This table covers 9 crystals of space group P-62m that contain platinum. It shows the volume per atom and lattice parameter c of each. The values were computed with r2SCAN, using the unnamed code.

| crystal | volume per atom (Å³) | c (Å) |
|---|---|---|
| PtRu2 | 14.1 | 4.3506 |
| LaInPt | 24.0 | 4.1923 |
| ThPtPb | 24.6 | 4.3675 |
| Zr3Al3Cu2Pt | 16.9 | 4.0461 |
| Sc3Al3Ga2Pt | 17.6 | 4.1127 |
| Pt5Mo | 15.3 | 4.5700 |
| PdPtSi | 14.4 | 3.6506 |
| Pt2Ge | 15.5 | 3.5627 |
| Pt2Si | 14.6 | 3.6108 |

In this table, the lattice parameter c and the volume per atom show no clear relation. Of all crystals here, ThPtPb has the largest volume per atom. Its value is 24.6 Å³. The smallest volume per atom is that of PtRu2, at 14.1 Å³.